**Numerical experiment: mean nearest-neighbour distance and density of crystals of space group P4/mmm that contain oxygen**

PBEsol calculations in VASP 6.6.1 supplied the mean nearest-neighbour distance and density of the 18 crystals of space group P4/mmm that contain oxygen in the following table. The mean atomic mass is not a calculated result. It follows directly from the chemical formula.

```
crystal      mean nearest-neighbour distance (Å)  mean atomic mass (u)  density (g/cm³)
Cr2MoO9                                     1.81                  28.7             3.88
Mg14FeCuO16                                 2.08                  22.4             3.96
Ca2TiMnO6                                   2.03                  27.9             4.30
NaScZr2O6                                   2.17                  34.6             4.37
CaCrO2                                      2.06                  31.0             4.40
RbLaMg2O4                                   2.21                  42.1             4.59
Mg2Cd2SO3                                   2.22                  44.2             5.44
LiInO2                                      2.00                  38.4             6.25
NaHf2AlO6                                   2.15                  50.3             6.49
Ba2YCu3O8                                   2.10                  48.7             6.68
ScAl2BiO6                                   1.98                  40.4             6.70
La2CdSiO6                                   2.05                  51.4             6.83
BaFe2SnO6                                   2.06                  46.4             6.86
Sr2GePbO6                                   2.10                  55.1             6.93
Ba2TaPO6                                    2.15                  58.3             7.25
BaCaTa2O6                                   2.17                  63.5             8.06
InPb2SbO6                                   2.15                  74.7             9.01
InPbO2                                      2.52                  88.5             9.13
```

Sorting the table by mean atomic mass shows the density increasing for the most part. A departure from this is found for RbLaMg2O4 and LiInO2. Although the mean atomic mass of RbLaMg2O4 is higher (42.1 u versus 38.4 u), its density is lower (4.59 g/cm³ versus 6.25 g/cm³). The volume per atom of RbLaMg2O4 is 15.23 Å³, while that of LiInO2 is 10.21 Å³. This difference outweighs the heavier atoms of RbLaMg2O4 and makes it the less dense crystal.